# Crystals that contain cobalt: net spin moment per atom and degree of spin polarisation near the Fermi level

For 9 crystals that contain cobalt, we calculate the net spin moment per atom and degree of spin polarisation near the Fermi level with MS2, running the calculations in GPAW, and collect the results in the table below. A prior relaxation with PBEsol fixes the crystal structures used here. The formula alone fixes the mean atomic mass, so this column is not a computed result. Whether every one of these crystals can be made is a question such calculations leave open. Some exist only on paper.

```
crystal,structure,net moment per atom (μB),degree of spin polarisation (%),mean atomic mass (u)
FeCoPdPt,Pmmm,1.4,12.97,104.1
FeCoNiPt,Pmmm,1.5,8.55,92.1
Co3Rh,P-6m2,1.4,25.47,69.9
CoGe,CsCl type,0.4,24.29,65.8
CoCu3,Cmmm,0.5,26.22,62.4
CaCo2As2,I4/mmm,0.3,24.42,61.6
MnGaCo2,Heusler,1.0,82.77,60.6
Sr2CoTeO6,I4/m,0.3,99.91,45.8
AlCo,R-3m,0.7,40.23,43.0
```

Sort the crystals by degree of spin polarisation near the Fermi level, and their mean atomic masses mostly run the other way. Compare FeCoPdPt with FeCoNiPt. The degree of spin polarisation near the Fermi level is higher for FeCoPdPt, 12.97 % against 8.55 %, and still the mean atomic mass of FeCoPdPt is higher: 104.1 u against 92.1 u. The degree of spin polarisation near the Fermi level ranges from 8.55 % for FeCoNiPt up to 99.91 % for Sr2CoTeO6.